## Calculated band gap, mean nearest-neighbour distance and surface energy for films with (110) faces

For 7 films with (110) faces we calculated the band gap, mean nearest-neighbour distance and surface energy with r2SCAN in VASP, and the table collects those values.

```json
[
  {"crystal": "TiO2(110)", "crystal structure": "I4_1/amd", "film": "6.7 Å", "band gap (eV)": 2.6, "mean nearest-neighbour distance (Å)": 1.8493, "surface energy (J/m²)": 1.53},
  {"crystal": "BP(110)", "crystal structure": "zinc blende", "film": "4.8 Å", "band gap (eV)": 0.0, "mean nearest-neighbour distance (Å)": 1.9217, "surface energy (J/m²)": 2.14},
  {"crystal": "ZnS(110)", "crystal structure": "zinc blende", "film": "11.4 Å", "band gap (eV)": 2.9, "mean nearest-neighbour distance (Å)": 2.2885, "surface energy (J/m²)": 0.55},
  {"crystal": "AlSb(110)", "crystal structure": "zinc blende", "film": "11.0 Å", "band gap (eV)": 0.8, "mean nearest-neighbour distance (Å)": 2.6604, "surface energy (J/m²)": 0.66},
  {"crystal": "SnAs(110)", "crystal structure": "rock salt", "film": "8.1 Å", "band gap (eV)": 0.0, "mean nearest-neighbour distance (Å)": 2.7191, "surface energy (J/m²)": 0.51},
  {"crystal": "HgCdTe2(110)", "crystal structure": "Pmc2_1", "film": "11.9 Å", "band gap (eV)": 1.1, "mean nearest-neighbour distance (Å)": 2.7920, "surface energy (J/m²)": 0.17},
  {"crystal": "HgTe(110)", "crystal structure": "zinc blende", "film": "6.9 Å", "band gap (eV)": 1.0, "mean nearest-neighbour distance (Å)": 2.7978, "surface energy (J/m²)": 0.17}
]
```

Now compare mean nearest-neighbour distance with surface energy: crystals with a larger mean nearest-neighbour distance mostly have a lower surface energy. If you compare BP(110) with TiO2(110), it goes against the trend. BP(110) has the larger mean nearest-neighbour distance (1.9217 Å against 1.8493 Å), and still its surface energy (2.14 J/m²) is higher than that of TiO2(110) (1.53 J/m²).